**Results for crystals that contain zinc: transverse speed of sound, Young's modulus and Poisson's ratio**

This table collects calculated transverse speed of sound, Young's modulus and Poisson's ratio for 18 crystals that contain zinc. The calculations used MACE-MPA-0 and were carried out in MACE.

```
crystal       structure  transverse speed of sound (km/s)  Young's modulus (GPa)  Poisson's ratio
MgZnSnO4           Pmma                               3.2                    144             0.32
ZnPbCl6             R-3                               1.7                     29             0.24
ZnCdGe2O4            Cm                               1.4                     25             0.28
ZnHgTeS           P-4m2                               1.4                     35             0.37
Zn4B3SbO10           Cm                               2.5                     71             0.31
MgZnCd2S2O2        Amm2                               2.2                     56             0.37
ZnGeSn2O6            R3                               2.7                    125             0.35
ThLaZn4            Pmmm                               1.9                     73             0.27
Mg2ZnCuO4        P4/mmm                               3.9                    203             0.30
MgZnCd2Se4          I-4                               1.9                     44             0.33
ZnAl2In2CdO8       Imm2                               3.3                    162             0.32
MgZn2HgO4            Pm                               2.2                     81             0.37
ZnHg3Se2S2           Cm                               1.5                     42             0.35
KLaZnH6            P3m1                               2.9                     83             0.21
ZnCd4O5          I4/mmm                               2.4                    119             0.34
Mg2Zn2SiSnO8       Imm2                               3.4                    154             0.33
Mg6ZnS7            R-3m                               3.8                    109             0.25
Zn5SeS4             R3m                               2.7                     79             0.31
```

At 203 GPa, the Young's modulus of Mg2ZnCuO4 is the highest in the set. The Young's modulus of ZnCdGe2O4, 25 GPa, is the lowest. There is a positive tendency: where the transverse speed of sound is higher, the Young's modulus is usually higher. The tendency does not hold for Mg6ZnS7 and MgZnSnO4. Although Mg6ZnS7 has a higher transverse speed of sound (3.8 km/s against 3.2 km/s), its Young's modulus is lower (109 GPa against 144 GPa). Splitting the table, the 3 crystals that contain tin give a mean Young's modulus of 141 GPa and the others a mean of 81 GPa. The calculations say nothing about whether all of these crystals can be made, and some of them exist only on paper.